Calculated defect formation energy, outward shift of the neighbours, maximum shift of a host atom and density of states near the Fermi level of silicon vacancies

For 9 silicon vacancies, the defect formation energy, outward shift of the neighbours, maximum shift of a host atom and density of states near the Fermi level given below were calculated with PBE in the unnamed code.

```
crystal      crystal structure                                                     defect  defect formation energy (eV)  mean outward shift of neighbours (Å)  max. shift of a host atom (Å)  DOS within 0.4 eV of the Fermi level (states/eV per atom)
W2MoSi6                   Fmmm  Si vacancy (next to 3 Mo, 5 Si and 2 W), cell of 26 atoms                           2.7                                  0.00                           0.12                                                      0.348
CoNiSi4                   R-3m       Si vacancy (next to 1 Co and 3 Ni), cell of 35 atoms                           1.8                                 -0.05                           0.07                                                      0.297
Si4Ge3Sn                  P3m1                Si vacancy (next to 4 Si), cell of 31 atoms                           2.9                                 -0.03                           0.43                                                      0.152
Ti2Si3Ge                    C2       Si vacancy (next to 5 Si and 5 Ti), cell of 35 atoms                           2.4                                 -0.01                           0.13                                                      0.463
Si2GeC                  Pmn2_1                 Si vacancy (4-fold site), cell of 31 atoms                          -0.9                                  0.25                           0.73                                                      0.109
ZrTi3Si4                Cmc2_1                 Si vacancy (site 2 of 3), cell of 31 atoms                           2.7                                  0.00                           0.07                                                      0.539
Pt3IrSi4                    Pm                 Si vacancy (site 4 of 4), cell of 31 atoms                           1.7                                 -0.01                           0.17                                                      0.249
Ti2SiGe                   P2/m                               Si vacancy, cell of 23 atoms                           2.0                                 -0.01                           0.04                                                      0.756
TiCoPd3Si10                R3m                Si vacancy (site 5 of 10), cell of 44 atoms                           2.0                                 -0.05                           0.20                                                      0.422
```

- The maximum shift of a host atom broadly decreases as the density of states near the Fermi level increases across the table.
- Compared with the Si vacancy in CoNiSi4, the Si vacancy in Ti2Si3Ge has a higher density of states near the Fermi level (0.463 states/eV per atom against 0.297 states/eV per atom) but a larger maximum shift of a host atom (0.13 Å against 0.07 Å), contrary to the trend.
- Of the crystals listed, 4 contain titanium. Their density of states near the Fermi level averages 0.545 states/eV per atom, that of the others 0.231 states/eV per atom.
- At the top of the density of states near the Fermi level scale stands the Si vacancy in Ti2SiGe with 0.756 states/eV per atom, at the bottom the Si vacancy in Si2GeC with 0.109 states/eV per atom.

Energies are for neutral defects, with the pure elements as the source and sink of exchanged atoms.